I run PBEsol calculations in GPAW 26.7.0 for 11 crystals that contain gold, and the table shows the resulting formation energy, density and mean nearest-neighbour distance. The mean atomic mass is taken from the formula, not from the calculations.

| crystal | structure | formation energy (eV/atom) | density (g/cm³) | mean atomic mass (u) | mean nearest-neighbour distance (Å) |
|---|---|---|---|---|---|
| ZnAu2SnS4 | I-42m | −0.25 | 6.60 | 88 | 2.392 |
| CoAuSi2As2 | R3m | −0.01 | 7.68 | 77 | 2.427 |
| BeAu | P2_13 | −0.21 | 13.36 | 103 | 2.492 |
| In2Ni2Au | P3m1 | −0.18 | 10.89 | 109 | 2.562 |
| Rb4Au6S5 | P31m | −0.60 | 6.27 | 112 | 2.594 |
| CuAu2 | P6_3/mmc | 0.01 | 16.26 | 152 | 2.621 |
| CsAuICl2 | Fmmm | −1.04 | 5.22 | 106 | 2.732 |
| MnAuSb | P4/nmm | 0.13 | 11.05 | 125 | 2.763 |
| In4Au | I4_1/a | −0.12 | 9.13 | 131 | 2.847 |
| In2Ag3Au3 | P-6m2 | −0.13 | 13.30 | 143 | 2.913 |
| Cs2AuBiI6 | P4/mmm | −0.96 | 5.54 | 143 | 3.165 |

Crystals with a higher density mostly have a higher formation energy as well, though not without exception. Compare BeAu with CoAuSi2As2. The density is 13.36 g/cm³ for BeAu and 7.68 g/cm³ for CoAuSi2As2. The formation energy is −0.21 eV/atom and −0.01 eV/atom. So BeAu has the higher density and yet the lower formation energy. CsAuICl2 has the lowest density, 5.22 g/cm³, and CuAu2 the highest, 16.26 g/cm³.